Volume per atom, formation energy and density of crystals that contain silver

The volume per atom, formation energy and density shown here for 6 crystals that contain silver are calculated values. UPET was used, with PET-MAD-S 1.6 as the method. The mean atomic mass is derived from the formula of each crystal rather than calculated.

| crystal | volume per atom (Å³) | formation energy (eV/atom) | density (g/cm³) | mean atomic mass (u) |
|---|---|---|---|---|
| Ag4AsF (R-3m) | 17.3 | -0.270 | 8.40 | 87.57 |
| Al3Ag5Sb4 (Pmm2) | 21.1 | 0.184 | 7.28 | 92.28 |
| Ag2GePbS4 (Aem2) | 24.8 | -0.303 | 5.23 | 77.98 |
| Al5AgSe8 (F-43m) | 21.9 | -0.880 | 4.74 | 62.47 |
| Li4AgI5 (R-3m) | 27.3 | -1.280 | 4.68 | 77.01 |
| Cs2InAgCl4F2 (I4/mmm) | 25.9 | -1.986 | 4.29 | 66.83 |

Of all crystals in the table, Cs2InAgCl4F2 has the lowest formation energy (-1.986 eV/atom) and Al3Ag5Sb4 the highest (0.184 eV/atom). A tendency can be seen for the density to be higher in crystals whose formation energy is higher. This does not hold for every pair. Al3Ag5Sb4 has a higher formation energy than Ag4AsF (0.184 eV/atom against -0.270 eV/atom), but a lower density (7.28 g/cm³ against 8.40 g/cm³).